# A table of shear modulus, Poisson's ratio and mean nearest-neighbour distance for crystals that contain tellurium

The table below lists the shear modulus, Poisson's ratio and mean nearest-neighbour distance of 7 crystals that contain tellurium, all calculated with PET-OMat-S in UPET 0.3.1.

| crystal | shear modulus (GPa) | Poisson's ratio | mean nearest-neighbour distance (Å) |
|---|---|---|---|
| NaAl2AgTe4 (I-4) | 9 | 0.38 | 2.72 |
| Hg4TeSeS2 (P1) | 14 | 0.35 | 2.64 |
| ZnCd4Te3S2 (R3m) | 16 | 0.33 | 2.66 |
| HgZnTe2 (P6_3mc) | 16 | 0.32 | 2.73 |
| Ba2Sr2TeSe3 (P4mm) | 21 | 0.24 | 3.23 |
| Zn4Be2Te2Se3S (Cm) | 29 | 0.28 | 2.37 |
| LiCrTe2 (P-3m1) | 35 | 0.18 | 2.81 |

The shear modulus and the Poisson's ratio tend to move in opposite directions: where the shear modulus is higher, the Poisson's ratio is usually lower. One exception is Zn4Be2Te2Se3S compared with Ba2Sr2TeSe3. Its shear modulus of 29 GPa exceeds the 21 GPa of Ba2Sr2TeSe3, while its Poisson's ratio of 0.28 is higher than the 0.24 of Ba2Sr2TeSe3. The shear modulus ranges from 9 GPa for NaAl2AgTe4 up to 35 GPa for LiCrTe2.